Each row gives the band gap, density, Debye temperature and bulk modulus of one of 12 crystals that contain aluminium, as calculated with r2SCAN in GPAW.

```
crystal                band gap (eV)  density (g/cm³)  elastic Debye temperature (K)  bulk modulus (GPa)
Al4AsP3 (Pm)                    2.11             2.71                         505.65               86.61
AlP (rock salt)                 0.00             2.98                         568.48              112.91
Al3SbP2 (P3m1)                  0.61             3.15                         430.07               74.98
TiAl (P4/mmm)                   0.00             3.87                         586.71              122.62
AlB3As4 (Amm2)                  0.74             4.64                         564.50              112.63
ZnAlSbSe (R3m)                  0.61             4.65                         285.49               56.22
GaAlSb2 (P-4m2)                 0.77             4.85                         283.17               55.22
AlGa5As6 (P3m1)                 1.10             4.99                         356.33               74.86
NbAl (Cmmm)                     0.00             5.96                         451.63              153.71
LaAl3Pd2 (P6/mmm)               0.00             6.43                         375.88              113.34
ZrAlCu2 (Heusler)               0.00             6.81                         380.50              140.71
AlGaAu (half-Heusler)           0.00             8.86                         240.88              110.99
```

Of all entries, TiAl has the highest Debye temperature, at 586.71 K, and AlGaAu the lowest, at 240.88 K. Where the density is higher, the Debye temperature is mostly lower. Compare ZrAlCu2 with GaAlSb2: density 6.81 g/cm³ against 4.85 g/cm³, Debye temperature 380.50 K against 283.17 K. The density of ZrAlCu2 is higher, yet its Debye temperature is higher. TiAl has a higher density than Al4AsP3 (3.87 g/cm³ against 2.71 g/cm³), yet a higher Debye temperature (586.71 K against 505.65 K). This pair is a further exception. For the 3 crystals that contain gallium, the mean Debye temperature is 293.46 K, against 460.99 K for the others. The density hardly separates AlB3As4 (4.64 g/cm³) from ZnAlSbSe (4.65 g/cm³). Their Debye temperature does: 564.50 K against 285.49 K.